**Electron affinity, ionisation energy, surface energy and minimum direct gap for a set of films that contain palladium**

We calculated the electron affinity, ionisation energy, surface energy and minimum direct gap of 11 films that contain palladium with PBE. The runs were done in Quantum ESPRESSO. The table shows the results.

\begin{tabular}{lrrrrrr}
\hline
crystal & crystal structure & film & electron affinity (eV) & ionisation energy (eV) & surface energy (J/m²) & minimum direct gap (eV) \\
\hline
Cs2PdC2(11-20) & P-3m1 & 8.6 Å & 1.6 & 2.42 & 0.3 & 1.35 \\
K2PdC2(11-20) & P-3m1 & 5.2 Å & 0.8 & 1.71 & 0.3 & 1.04 \\
Ba2PdO3(010) & Immm & 4.1 Å & 2.3 & 3.01 & 0.6 & 0.90 \\
Cs2PdI2F4(100) & C2/m & 13.3 Å & 5.4 & 6.11 & 0.1 & 0.71 \\
KLaPdO3(100) & C2/m & 6.5 Å & 2.5 & 2.88 & 0.5 & 0.61 \\
Sr2PdO3(100) & Immm & 3.6 Å & 1.3 & 1.65 & 0.7 & 0.61 \\
Na2PdAs2(100) & Cmcm & 6.0 Å & 2.2 & 2.50 & 0.2 & 0.57 \\
PdTe2(001) & Pa-3 & 6.8 Å & 4.7 & 4.88 & 0.2 & 0.44 \\
PdPtS2(100) & P2/m & 9.2 Å & 5.2 & 5.42 & 0.6 & 0.42 \\
BePdF6(11-20) & R-3 & 9.6 Å & 9.0 & 9.39 & 0.2 & 0.39 \\
PdPtTe2(11-20) & R3m & 4.0 Å & 5.0 & 5.21 & 0.4 & 0.38 \\
\hline
\end{tabular}

The ionisation energy ranges from 1.65 eV for Sr2PdO3(100) to 9.39 eV for BePdF6(11-20). Crystals with a higher ionisation energy mostly have a larger electron affinity.

The tendency does not hold for K2PdC2(11-20) and Sr2PdO3(100). The ionisation energy of K2PdC2(11-20) is higher (1.71 eV, against 1.65 eV for Sr2PdO3(100)). Its electron affinity is smaller (0.8 eV, against 1.3 eV). Split the table into the 3 crystals that contain oxygen and the rest. The mean ionisation energy is 2.51 eV for the first group and 4.71 eV for the second.